### Crystals of three elements and their calculated volume per atom and density of states near the Fermi level

I ran MS2 calculations in VASP for 12 crystals of three elements, and the table gives the resulting volume per atom and density of states near the Fermi level.

```
crystal,structure,volume per atom (Å³),DOS within 0.2 eV of the Fermi level (states/eV per atom)
LiIn2Pt,Heusler,17.12,0.23
Lu3Ga5Ni,P-62m,17.61,0.24
Ti5C2N3,R-3m,9.73,0.31
Li2MgCd,Heusler,18.12,0.35
Ti2AlRu3,P4/mmm,13.94,0.40
TiMo3N4,P-6m2,9.89,0.42
ThCu2H2,P6/mmm,11.89,0.47
Ta2RuRe,Heusler,15.68,0.62
LiY2Ru,Heusler,20.79,0.65
HfCoSi,half-Heusler,15.73,0.71
V6FeNi,Pm-3,12.32,0.76
Ca3GeAs,Pm-3m,32.76,0.91
```

- I see no clear relation between the volume per atom and the density of states near the Fermi level in this table.
- The 3 crystals that contain titanium have a mean volume per atom of 11.19 Å³, against 18.00 Å³ for the others.
- Of the crystals listed, Ca3GeAs has the largest volume per atom, at 32.76 Å³, while Ti5C2N3 has the smallest, at 9.73 Å³.